# Effective electron mass and band gap of crystals that contain potassium

Below are 10 crystals that contain potassium with their effective electron mass and band gap, calculated with PBEsol using SIESTA. Before the calculations, each structure was relaxed with r2SCAN. No calculation was needed for the mean atomic mass. It is fixed by each formula.

```
crystal,structure,mean atomic mass (u),electron mass (mₑ),band gap (eV)
K2TaSbO6,P4/mmm,47.69,0.2,0.428
K4CdAs2,R-3m,59.81,0.2,0.648
K2Zn6O7,P4_2/mnm,38.83,0.2,0.807
K2TiAg2Te4,P4_2/mcm,94.69,1.3,0.826
CsKNb2O6,P4/mmm,45.38,0.4,1.311
KAlSnO4,P31c,35.54,0.5,2.719
K2GaBO4,F-43m,27.84,0.4,3.394
K3MgCd2F9,P-3m1,35.83,0.5,4.118
K3SiF7,P4/mbm,25.31,0.5,6.206
CsKAl2F8,P-4m2,31.50,0.6,6.585
```

The largest band gap belongs to CsKAl2F8 (6.585 eV), the smallest band gap to K2TaSbO6 (0.428 eV). As a rule, a higher mean atomic mass comes with a smaller band gap here, with some exceptions. K2TiAg2Te4 and K2TaSbO6 go against this. K2TiAg2Te4 has the higher mean atomic mass (94.69 u against 47.69 u), yet its band gap is larger (0.826 eV against 0.428 eV). Crystals that contain fluorine (3 of them) average 5.636 eV in band gap, against 1.448 eV for the remainder.